# Calculated distance to the site's neighbours and change in volume per atom for point defects in crystals that contain indium

The table lists distance to the site's neighbours and change in volume per atom for 7 point defects in crystals that contain indium. We compute every value with PBEsol, running Quantum ESPRESSO.

| crystal | crystal structure | defect | mean distance to neighbours (Å) | change in volume (%) |
|---|---|---|---|---|
| Ga2In3As3P2 | R3m | 16.7% Te | 2.843 | 3.311 |
| InAs | zinc blende | Se-doped, cell of 32 atoms | 2.665 | 0.716 |
| In3P2N | Pm | Ge-doped, cell of 24 atoms | 2.575 | 5.481 |
| AlGaIn2As4 | R3m | 25% Ge | 2.486 | −1.582 |
| GaIn3N4 | Pm | Cd-doped, cell of 32 atoms | 2.245 | 1.946 |
| InAuO2 | R-3m | 7.14% N | 2.092 | −0.283 |
| In2O3 | Pbcn | 12.5% Ga | 2.047 | −3.120 |

The change in volume per atom runs from −3.120 % for In2O3 with 12.5% Ga up to 5.481 % for Ge-doped In3P2N. When the change in volume per atom goes up, the distance to the site's neighbours mostly goes up with it. Compare Ge-doped In3P2N with Ga2In3As3P2 with 16.7% Te. With 5.481 % against 3.311 %, Ge-doped In3P2N has the larger change in volume per atom, yet its distance to the site's neighbours of 2.575 Å comes out smaller than the 2.843 Å we find for Ga2In3As3P2 with 16.7% Te.